Summary of maximum atomic spin moment and gap between filled and empty levels for nitrogen-doped crystals that contain oxygen

For 11 nitrogen-doped crystals that contain oxygen, the maximum atomic spin moment and gap between filled and empty levels were calculated in the unnamed plane-wave code with r2SCAN, and the table collects the results. The geometries used here came from an earlier relaxation with PBE.

```
crystal    crystal structure                                                              defect  max. spin moment of an atom (μB)  gap between filled and empty levels (eV)
Li4SiO4                  P-1                                           N-doped, cell of 36 atoms                               0.5                                       1.2
MgZn3O4                 I222  N-doped, −1.5% biaxial strain in the (100) plane, cell of 32 atoms                               0.5                                       0.4
PbTiO3                  Cmm2  N-doped, −2.4% biaxial strain in the (110) plane, cell of 40 atoms                               0.6                                       0.6
Al2O3                   R-3c                                           N-doped, cell of 40 atoms                               0.6                                       1.8
Si3GeO8                 P2/m                                           N-doped, cell of 48 atoms                               0.6                                       1.8
ScAlO3                   R32                                           N-doped, cell of 40 atoms                               0.6                                       1.5
Zn2GeSnO6                 R3                                           N-doped, cell of 40 atoms                               0.6                                       1.5
Mg3ZnO4                 R-3m                                           N-doped, cell of 72 atoms                               0.6                                       1.1
Ta2O5                   Cmmm                                           N-doped, cell of 28 atoms                               0.6                                       1.2
ZrHfTi2O8               Pmm2                                           N-doped, cell of 24 atoms                               0.6                                       1.0
LiCrO2                  C2/m                                           N-doped, cell of 32 atoms                               2.4                                       0.5
```

No clear relation between gap between filled and empty levels and maximum atomic spin moment showed up in this table.